Single layers that contain selenium: electron affinity, minimum direct gap and ionisation energy

This covers 6 single layers that contain selenium. For each one the table gives electron affinity, minimum direct gap and ionisation energy, calculated with PBE in PySCF.

```
crystal,electron affinity (eV),minimum direct gap (eV),ionisation energy (eV)
Bi2Se2S,5.07,1.3,6.0
La2Se2S,4.59,2.4,6.8
Sc2Se2S,5.10,1.9,6.4
BiSb3Se6,4.97,1.0,5.6
GeBiSbSe4,4.94,1.0,5.7
Bi2Se3,5.29,1.3,6.1
```

Group the crystals by whether they contain sulfur. The 3 that do have a mean minimum direct gap of 1.9 eV. The others come to 1.1 eV. Crystals with a higher ionisation energy mostly have a larger minimum direct gap as well. It's a tendency, not a rule.